Calculations with PBEsol in CP2K gave the density, minimum direct gap and mean nearest-neighbour distance of 10 crystals that contain hafnium, which the table reports. The column of mean atomic mass is derived from the formula alone.

<table>
<tr><th>crystal</th><th>structure</th><th>density (g/cm³)</th><th>mean atomic mass (u)</th><th>minimum direct gap (eV)</th><th>mean nearest-neighbour distance (Å)</th></tr>
<tr><td>ZrHf3O8</td><td>I-42m</td><td>9.6</td><td>63</td><td>4.5</td><td>2.051</td></tr>
<tr><td>MgHfN2</td><td>R-3m</td><td>8.5</td><td>58</td><td>2.6</td><td>2.214</td></tr>
<tr><td>HfSiO4</td><td>I4_1/a</td><td>7.8</td><td>45</td><td>5.1</td><td>1.742</td></tr>
<tr><td>HfSnO4</td><td>P2_1/c</td><td>8.0</td><td>60</td><td>2.2</td><td>2.074</td></tr>
<tr><td>Hf2SiSnO8</td><td>P2</td><td>8.0</td><td>53</td><td>3.6</td><td>1.904</td></tr>
<tr><td>ZrHf2Pb3O9</td><td>Cmmm</td><td>9.6</td><td>81</td><td>2.3</td><td>2.207</td></tr>
<tr><td>ZrHfO4</td><td>R-3m</td><td>8.6</td><td>56</td><td>3.7</td><td>2.176</td></tr>
<tr><td>HfSi2O6</td><td>C2</td><td>4.0</td><td>37</td><td>5.3</td><td>1.662</td></tr>
<tr><td>ZrHfO4</td><td>C2/m</td><td>6.6</td><td>56</td><td>4.4</td><td>2.050</td></tr>
<tr><td>HfWO5</td><td>Pmm2</td><td>7.6</td><td>63</td><td>0.3</td><td>1.878</td></tr>
</table>

Crystals with a larger mean nearest-neighbour distance tend to have a higher density. MgHfN2 and ZrHf3O8 depart from this tendency. The mean nearest-neighbour distance of MgHfN2 is larger (2.214 Å against 2.051 Å), but its density is lower (8.5 g/cm³ against 9.6 g/cm³). Likewise, ZrHfO4 (C2/m) has a larger mean nearest-neighbour distance than HfSiO4 (2.050 Å against 1.742 Å) and still shows a lower density (6.6 g/cm³ against 7.8 g/cm³).